# Worked example: Debye temperature, elastic constant C11 and longitudinal speed of sound of crystals that contain copper

This table gives calculated values of Debye temperature, elastic constant C11 and longitudinal speed of sound for 11 crystals that contain copper. The calculations were done with SevenNet-0 in SevenNet 0.13.0.

```
crystal	structure	elastic Debye temperature (K)	C11 (GPa)	longitudinal speed of sound (km/s)
GdCu	CsCl type	190	94.3	3.35
InCu4Au	F-43m	201	145.3	3.74
TaCuW2	P4mm	184	258.4	4.01
Cu7Ag	P-6m2	296	158.4	4.53
CuIr	WC type	295	405.0	4.75
Nd2CuS4	I4/mmm	256	172.3	4.86
ScCu	CsCl type	260	119.8	4.87
Ni2CuS4	spinel	343	138.5	5.65
NdCuO3	cubic perovskite	491	313.8	6.30
NbCuO3	R-3c	456	309.6	6.83
YCuO3	cubic perovskite	549	330.2	6.96
```

In most cases, a crystal whose longitudinal speed of sound is higher also has a higher Debye temperature. Not every pair follows this. The Debye temperature of Nd2CuS4 (256 K) is lower than that of Cu7Ag (296 K), even though Nd2CuS4 has a higher longitudinal speed of sound, 4.86 km/s against 4.53 km/s. The highest Debye temperature in this table is that of YCuO3, 549 K, while the lowest is that of TaCuW2, 184 K. If we pick out the 3 crystals that contain oxygen, their average Debye temperature is 499 K. For the others, it is 253 K.